A look at formation energy and volume per atom in crystals of space group R-3m

Here are 10 crystals of space group R-3m, with their formation energy and volume per atom as calculated with PBE using VASP.

| crystal | formation energy (eV/atom) | volume per atom (Å³) |
|---|---|---|
| NbGeO4 | -1.78 | 10.30 |
| Nd2Ga5Fe12 | -0.06 | 14.43 |
| InFe2Co4Sb | 0.04 | 13.45 |
| Fe3BiO8 | -1.06 | 12.50 |
| Fe4Ni | 0.03 | 11.64 |
| Zn4GaAuOs2 | 0.25 | 14.69 |
| KCrSe2 | -0.83 | 23.91 |
| B6P | -0.30 | 8.78 |
| YSc6N7 | -1.86 | 11.98 |
| AuSbO2 | -0.62 | 17.74 |

Looking at volume per atom alone, KCrSe2 leads with 23.91 Å³, and B6P trails with 8.78 Å³. Whatever connection there may be between formation energy and volume per atom, it does not show up in these numbers.